For 14 crystals of space group C2/m, we calculated the minimum direct gaps. The calculations used HSE06 and were carried out in VASP. The atomic positions and cells come from an earlier relaxation with r2SCAN. The mean atomic mass comes from the formula alone, not from the calculations.

```
crystal     minimum direct gap (eV)  mean atomic mass (u)
Pb6Te2SeS3                     1.00                   139
Pb5Se3S2                       0.87                   134
Sn2Te5                         0.94                   125
La4SiO8                        4.26                    55
LaMg2TaO6                      4.69                    46
Zn2GeSn2O8                     3.45                    44
Y2Si2S7                        2.96                    42
YScN2                          1.67                    40
Sc4AlInN6                      2.83                    34
V2Zn2O7                        3.64                    31
Sc2O3                          5.74                    28
Si3SnO8                        5.42                    28
Ca3V2O8                        5.22                    27
LiGaSiO4                       5.53                    24
```

In most cases, the crystals with the larger minimum direct gap show the lower mean atomic mass. La4SiO8 and YScN2 break the pattern. The minimum direct gap of La4SiO8, 4.26 eV, is larger than the 1.67 eV of YScN2. Even so, its mean atomic mass is higher: 55 u against 40 u. LaMg2TaO6 and Sc4AlInN6 also go against the trend. LaMg2TaO6 has the larger minimum direct gap, at 4.69 eV against 2.83 eV. Yet its mean atomic mass of 46 u is higher than the 34 u of Sc4AlInN6. Sc2O3 has the largest minimum direct gap in the table. The smallest belongs to Pb5Se3S2.